**A table of net spin moment per atom and work function for films with (110) faces that contain platinum**

What we had here were 11 films with (110) faces that contain platinum, and for each of them we calculated the net spin moment per atom and work function with PBEsol, using SIESTA. All the crystal structures had been relaxed beforehand with PBE, and those were the structures the calculations used.

```
crystal,crystal structure,film,net moment per atom (μB),work function (eV)
NiPt(110),–,"12 Å, Pt at the surface",0.58,5.26
Co2PdPt(110),Pmmm,4.4 Å,1.21,5.10
CoCuAuPt(110),Pmm2,6.7 Å,0.58,5.10
Fe2Co2NiPt(110),P4/mmm,4.1 Å,1.81,4.82
Al2CoPtRu2(110),P4mm,8.2 Å,0.36,4.75
Ni3CuPt2(110),–,"12 Å, Cu at the surface",0.47,4.60
Fe3Pd2Pt(110),P4/mmm,5.8 Å,1.77,4.59
MnGaFePt(110),F-43m,8.5 Å,1.51,4.59
Ni3Pt2Si(110),–,"12 Å, Si at the surface",0.17,4.41
MnPtSb(110),half-Heusler,4.4 Å,1.40,4.32
FeNi3Pt2(110),–,"12 Å, Fe at the surface",1.00,4.27
```

Put side by side, net spin moment per atom and work function showed no clear relation for these crystals. Looking down the work function column, NiPt(110) came out on top with 5.26 eV, while FeNi3Pt2(110) was at the other end with 4.27 eV.